# Films with (11-20) faces: maximum atomic spin moment and mean nearest-neighbour distance

Listed below are 6 films with (11-20) faces. For each, the maximum atomic spin moment and mean nearest-neighbour distance were obtained by calculation with PBEsol in VASP 6.6.1.

```json
[
  {"crystal": "FePt(11-20)", "crystal structure": "R-3m", "film": "5.4 Å", "max. spin moment of an atom (μB)": 3.03, "mean nearest-neighbour distance (Å)": 2.525},
  {"crystal": "CoPt(11-20)", "crystal structure": "R-3m", "film": "8.0 Å", "max. spin moment of an atom (μB)": 2.01, "mean nearest-neighbour distance (Å)": 2.505},
  {"crystal": "CoRh(11-20)", "crystal structure": "WC type", "film": "3.9 Å", "max. spin moment of an atom (μB)": 1.98, "mean nearest-neighbour distance (Å)": 2.377},
  {"crystal": "CoNiRu(11-20)", "crystal structure": "P3m1", "film": "5.1 Å", "max. spin moment of an atom (μB)": 1.71, "mean nearest-neighbour distance (Å)": 2.378},
  {"crystal": "KMgNiIO6(11-20)", "crystal structure": "P312", "film": "5.2 Å", "max. spin moment of an atom (μB)": 0.96, "mean nearest-neighbour distance (Å)": 1.954},
  {"crystal": "TiN(11-20)", "crystal structure": "–", "film": "7 Å, Ti at the surface", "max. spin moment of an atom (μB)": 0.31, "mean nearest-neighbour distance (Å)": 2.015}
]
```

- A larger mean nearest-neighbour distance goes, as a rule, with a larger maximum atomic spin moment.
- A counterexample is provided by CoNiRu(11-20) and CoRh(11-20). The mean nearest-neighbour distance is 2.378 Å for CoNiRu(11-20) and 2.377 Å for CoRh(11-20), so that of CoNiRu(11-20) is larger. The maximum atomic spin moment is 1.71 μB for CoNiRu(11-20) and 1.98 μB for CoRh(11-20), so that of CoNiRu(11-20) is smaller.
- The largest mean nearest-neighbour distance in the table belongs to FePt(11-20), with 2.525 Å, and the smallest to KMgNiIO6(11-20), with 1.954 Å.